Silver-doped crystals that contain silicon: change in volume per atom and density of states near the Fermi level

The following table gives calculated values for the change in volume per atom and density of states near the Fermi level of 14 silver-doped crystals that contain silicon. All values come from PBEsol calculations performed in VASP 6.6.1.

| crystal | crystal structure | defect | change in volume (%) | DOS within 0.4 eV of the Fermi level (states/eV per atom) |
|---|---|---|---|---|
| Al2CuSiN4 | P-6m2 | Ag-doped, cell of 32 atoms | 2.156 | 0.16 |
| Pd2Si | P-62m | Ag-doped, cell of 27 atoms | 0.652 | 0.17 |
| CoNi3Si8 | Cmmm | Ag-doped, cell of 24 atoms | 4.538 | 0.27 |
| SrAuSi3 | I4mm | Ag-doped, cell of 25 atoms | 0.241 | 0.27 |
| ZrHfTi2Si8 | Pm | Ag-doped, cell of 24 atoms | 2.700 | 0.27 |
| CoSi2 | fluorite | Ag-doped, cell of 24 atoms | 3.781 | 0.28 |
| Co3NiSi8 | Pm-3m | Ag-doped, cell of 48 atoms | 1.809 | 0.28 |
| NiPtSi2 | P4mm | Ag-doped, cell of 32 atoms | 0.622 | 0.32 |
| Ni2Si | Pnma | Ag-doped, cell of 24 atoms | 2.956 | 0.41 |
| NiPd2PtSi2 | P-4m2 | Ag-doped, cell of 24 atoms | 0.870 | 0.46 |
| NiCuSi | half-Heusler | Ag-doped, cell of 24 atoms | 2.044 | 0.48 |
| Ni3Si | Cu3Au type | Ag-doped, cell of 32 atoms | 2.113 | 0.48 |
| ZrTi2PtSi4 | Pm | Ag-doped, cell of 32 atoms | 1.809 | 0.58 |
| Zr3Ti2Si3 | P6_3/mcm | Ag-doped, cell of 32 atoms | 0.464 | 0.61 |

The density of states near the Fermi level is highest for Ag-doped Zr3Ti2Si3, with 0.61 states/eV per atom, and lowest for Ag-doped Al2CuSiN4, with 0.16 states/eV per atom. The values of the density of states near the Fermi level and the change in volume per atom vary independently of each other in this table, as far as can be seen.